The table below lists the mean nearest-neighbour distance and density of 15 crystals that contain cadmium, as calculated with Stillinger-Weber in LAMMPS. Of the quantities listed, only the mean atomic mass is independent of the calculations, since it is fixed by the formula.

| crystal | structure | mean nearest-neighbour distance (Å) | mean atomic mass (u) | density (g/cm³) |
|---|---|---|---|---|
| ZnCd3S4 | P-4m2 | 2.46 | 66.4 | 4.701 |
| ZnCd3Se3S | Cm | 2.51 | 83.9 | 5.446 |
| ZnCd7Se8 | P3m1 | 2.58 | 92.8 | 5.707 |
| Cd8Te5S3 | P3m1 | 2.64 | 102.1 | 5.591 |
| Zn3CdSeS3 | P3m1 | 2.39 | 60.5 | 4.605 |
| Zn2Cd2HgTe5 | Cm | 2.70 | 119.4 | 6.284 |
| Zn3CdS4 | Pm | 2.36 | 54.6 | 4.313 |
| ZnCd2Te2Se | P3m1 | 2.64 | 104.1 | 5.803 |
| Zn5CdHg2Te8 | Pm | 2.67 | 116.3 | 6.382 |
| Cd5TeS4 | I-4m2 | 2.56 | 81.8 | 5.132 |
| ZnCd3TeSe2S | Pm | 2.53 | 90.0 | 5.515 |
| ZnCdSeS | Pm | 2.43 | 72.2 | 5.059 |
| Cd7HgTe2S6 | P3m1 | 2.56 | 89.7 | 5.535 |
| Zn7CdTeSe3S4 | Pm | 2.42 | 66.4 | 4.852 |
| ZnCd3Te2Se2 | Amm2 | 2.61 | 102.0 | 5.775 |

Of the crystals listed, Zn2Cd2HgTe5 has the largest mean nearest-neighbour distance, at 2.70 Å, and Zn3CdS4 the smallest mean nearest-neighbour distance, at 2.36 Å. A larger mean nearest-neighbour distance is, for the most part, accompanied by a higher mean atomic mass. Cd5TeS4 departs from this trend. Its mean nearest-neighbour distance is larger than that of ZnCd3TeSe2S (2.56 Å against 2.53 Å), yet its mean atomic mass is lower (81.8 u against 90.0 u).